### Net spin moments per atom for a set of crystals of three elements

For this exercise I calculated the net spin moments per atom of 7 crystals of three elements with LDA, running SIESTA 5.4.2, and collected the results in the table below. I did not calculate the mean atomic mass. It comes directly from the chemical formula.

```
crystal,structure,mean atomic mass (u),net moment per atom (μB)
Ni2ReSn,Heusler,106,0.00
AlCo2Ag3,P2/m,78,0.23
Co2Ag3Ru,P2/m,90,0.60
Nb3VO8,Cmmm,38,0.19
CrBiO3,R3c,62,0.00
TiMnS4,P2_1/c,39,0.24
TiAlO3,R3c,25,0.20
```

Sorting the table by net spin moment per atom does not bring the mean atomic mass values into any recognizable order.